The table lists the maximum atomic spin moment and band gap on the k-point mesh of 15 crystals that contain lithium, calculated with r2SCAN in VASP 6.6.1. The structures had been relaxed beforehand with PBE+U. A gap below 0.1 eV counts as zero.

| crystal | max. spin moment of an atom (μB) | gap on the k-point mesh (eV) |
|---|---|---|
| Li5FeNi4O10 (R-3m) | 4.10 | 0.00 |
| LiMn3Co4O12 (Im-3) | 3.77 | 0.00 |
| Na2LiCr4O8 (Pmmn) | 2.75 | 0.00 |
| Li3Mn5Ag4O12 (C2/m) | 3.72 | 0.58 |
| Li2V3ZnO8 (P31c) | 1.01 | 0.73 |
| LiCo2SbO4 (P4/nmm) | 2.56 | 0.89 |
| LiCrF5 (P2_1/c) | 1.95 | 0.98 |
| Li5CoF8 (R-3m) | 3.22 | 1.00 |
| LiNi3F7 (C2/c) | 1.76 | 1.07 |
| BaLiVF6 (P-31c) | 1.85 | 1.10 |
| LiMn2O2F3 (Cmcm) | 3.74 | 1.13 |
| LiNbV2O8 (Pmmn) | 0.00 | 1.34 |
| Rb2LiCr3F12 (R-3m) | 2.86 | 2.33 |
| Li2Fe2B2O7 (P-31c) | 3.98 | 2.39 |
| Li2ZrMnF8 (I-4) | 4.65 | 4.30 |

The largest maximum atomic spin moment in the table belongs to Li2ZrMnF8 (4.65 μB), the smallest to LiNbV2O8 (0.00 μB). For these crystals, knowing the band gap on the k-point mesh says little about the maximum atomic spin moment. Mean maximum atomic spin moment: 0.95 μB for the 3 crystals that contain vanadium, 3.25 μB for the others.